### Crystals of space group P6_3mc: density and effective electron mass

The density and effective electron mass of 12 crystals of space group P6_3mc were computed at the PBE+D3(BJ) level with VASP. The table below collects the results.

| crystal | density (g/cm³) | electron mass (mₑ) |
|---|---|---|
| Ga2SeS | 4.5 | 0.158 |
| CdI2 | 5.7 | 0.438 |
| SiPbC2 | 7.6 | 0.290 |
| MgS | 2.1 | 0.264 |
| InS | 4.6 | 0.140 |
| In2SeS | 5.1 | 0.108 |
| GaS | 3.9 | 0.464 |
| NbBiC2 | 7.3 | 0.465 |
| GaInS2 | 4.3 | 0.163 |
| Al2SeS | 3.0 | 0.492 |
| SnS2 | 4.5 | 0.362 |
| GaSe | 5.0 | 0.104 |

The calculated density was highest for SiPbC2 (7.6 g/cm³) and lowest for MgS (2.1 g/cm³). In these results, density and effective electron mass did not appear to be related in any clear way. For Al2SeS 3.0 g/cm³, Ga2SeS 4.5 g/cm³, In2SeS 5.1 g/cm³, in which one element moved down its group, the density went up at every step. Averaged over the 8 crystals that contain sulfur, the density was 4.0 g/cm³. For the remaining crystals the mean was 6.4 g/cm³.